### Notes on density of states near the Fermi level and lattice parameter a in crystals of space group F222

Calculated density of states near the Fermi level and lattice parameter a for 9 crystals of space group F222 (r2SCAN, VASP).

| crystal | DOS within 0.2 eV of the Fermi level (states/eV per atom) | a (Å) |
|---|---|---|
| TiVSi4 | 0.312 | 4.66 |
| VMoSi2Ge2 | 0.523 | 4.67 |
| TiVSi2Ge2 | 0.322 | 4.79 |
| TiTaSi4 | 0.246 | 4.79 |
| TiNbSi4 | 0.242 | 4.80 |
| TiNbSi2Ge2 | 0.261 | 4.91 |
| TiVGe4 | 0.408 | 4.93 |
| ZrTiSi4 | 0.330 | 4.95 |
| ZrSiGe | 0.320 | 5.18 |

The density of states near the Fermi level does not follow the lattice parameter a in any obvious way across these crystals. Taking only the 4 crystals that contain vanadium gives a mean density of states near the Fermi level of 0.391 states/eV per atom. All other entries give 0.280 states/eV per atom. In the series TiVSi4 0.312 states/eV per atom, TiNbSi4 0.242 states/eV per atom, TiTaSi4 0.246 states/eV per atom, where a single element is exchanged down its group, the density of states near the Fermi level does not move consistently either way. TiNbSi2Ge2 and TiVGe4 have nearly the same lattice parameter a (4.91 Å and 4.93 Å) but clearly different densities of states near the Fermi level (0.261 states/eV per atom and 0.408 states/eV per atom).